## Debye temperature and lattice parameter c of crystals of the NiAs type from calculation

The table below gives the Debye temperature and lattice parameter c for 12 crystals of the NiAs type. All values were obtained from PET-OMAD-S calculations carried out in UPET.

<table>
<tr><th>crystal</th><th>elastic Debye temperature (K)</th><th>c (Å)</th></tr>
<tr><td>ScS</td><td>494</td><td>6.3412</td></tr>
<tr><td>SrO</td><td>397</td><td>6.1607</td></tr>
<tr><td>ZrSi</td><td>357</td><td>6.9638</td></tr>
<tr><td>ScSe</td><td>344</td><td>6.5855</td></tr>
<tr><td>AlAs</td><td>312</td><td>5.9308</td></tr>
<tr><td>BaO</td><td>259</td><td>6.5653</td></tr>
<tr><td>SiSn</td><td>246</td><td>6.9156</td></tr>
<tr><td>ScTe</td><td>242</td><td>6.9466</td></tr>
<tr><td>InAs</td><td>178</td><td>6.8273</td></tr>
<tr><td>PtBi</td><td>172</td><td>5.4939</td></tr>
<tr><td>GaAs</td><td>171</td><td>6.2813</td></tr>
<tr><td>SnTe</td><td>144</td><td>7.6575</td></tr>
</table>

Within this set, the lattice parameter c and the Debye temperature show no clear relation to each other. Averaged over the 3 crystals that contain scandium, the Debye temperature is 360 K, against 248 K for the others. A comparison of ScS and GaAs reveals a clear difference in Debye temperature (494 K and 171 K) despite nearly equal values of the lattice parameter c (6.3412 Å and 6.2813 Å). The steps down the group in the series AlAs 312 K, GaAs 171 K, InAs 178 K do not produce a uniform change in the Debye temperature.